### Crystals of four elements and their mean nearest-neighbour distance, formation energy and Fermi velocity

Here we have 10 crystals of four elements, and for each of them the mean nearest-neighbour distance, formation energy and Fermi velocity as calculated with PBE+rVV10L. The calculations were run in VASP 6.6.1. It should be said that such calculations cannot tell us whether each of these crystals can actually be made. Some are known only on paper.

```
crystal,structure,mean nearest-neighbour distance (Å),formation energy (eV/atom),mean Fermi velocity (×10⁵ m/s)
ZrVMnOs,F-43m,2.6781,-0.24,3.718
HfVMnOs,F-43m,2.6668,-0.31,3.791
ZnCrTlFe,P4mm,2.6609,0.47,2.598
ZnCrInFe,P4mm,2.6487,0.28,2.667
HfCoNiRu,F-43m,2.6354,-0.15,1.911
TaCoNiRu,F-43m,2.5989,-0.03,1.624
ZnCrGaFe,P4mm,2.5686,0.08,2.637
ZnCrAlFe,P4mm,2.5593,0.04,2.382
TiCoNiRu,F-43m,2.5542,-0.17,1.550
CoNiCuRu,F-43m,2.5074,0.28,1.593
```

Of all the crystals listed, ZrVMnOs has the largest mean nearest-neighbour distance (2.6781 Å) and CoNiCuRu the smallest (2.5074 Å). If we compare the mean nearest-neighbour distance with the Fermi velocity, we find that the two rise together for the most part.

HfCoNiRu does not fit this tendency: its mean nearest-neighbour distance is larger than that of ZnCrGaFe (2.6354 Å against 2.5686 Å), yet its Fermi velocity is lower (1.911 ×10⁵ m/s against 2.637 ×10⁵ m/s). With one element exchanged for its heavier group partner each time, the mean nearest-neighbour distance goes up throughout: ZnCrAlFe 2.5593 Å, ZnCrGaFe 2.5686 Å, ZnCrInFe 2.6487 Å, ZnCrTlFe 2.6609 Å.